# Minimum direct gaps for a set of crystals that contain silicon

The minimum direct gaps shown below were computed for 8 crystals that contain silicon using PBE0@PBE in GPAW. The geometries were taken from an earlier relaxation with PBEsol. The mean atomic mass listed in the table follows from the formula alone and was not computed.

\begin{tabular}{lrrr}
\hline
crystal & structure & minimum direct gap (eV) & mean atomic mass (u) \\
\hline
HfSiO4 & P2\_1/c & 5.792 & 45.1 \\
Si2SnC3 & Cmc2\_1 & 4.055 & 35.2 \\
SnSiO4 & I4\_1/amd & 4.877 & 35.1 \\
HfSiCO6 & P1 & 7.513 & 35.0 \\
Y2Si3N4O3 & P-42\_1m & 5.630 & 30.5 \\
ZnSiO3 & Ibam & 6.388 & 28.3 \\
Si3N4 & P31c & 6.898 & 20.0 \\
Li4SiO4 & P-1 & 7.664 & 13.3 \\
\hline
\end{tabular}

In terms of minimum direct gap, the table spans from Si2SnC3, at 4.055 eV, up to Li4SiO4, at 7.664 eV. Crystals with a larger minimum direct gap tend to have a lower mean atomic mass. Not every pair follows this pattern. Although HfSiO4 has a larger minimum direct gap than SnSiO4, 5.792 eV versus 4.877 eV, its mean atomic mass of 45.1 u is higher than that of SnSiO4, which is 35.1 u. The comparison of HfSiCO6 with ZnSiO3 gives a further case of this kind. With a minimum direct gap of 7.513 eV, HfSiCO6 lies above ZnSiO3 at 6.388 eV, and still its mean atomic mass (35.0 u) is higher than that of ZnSiO3 (28.3 u).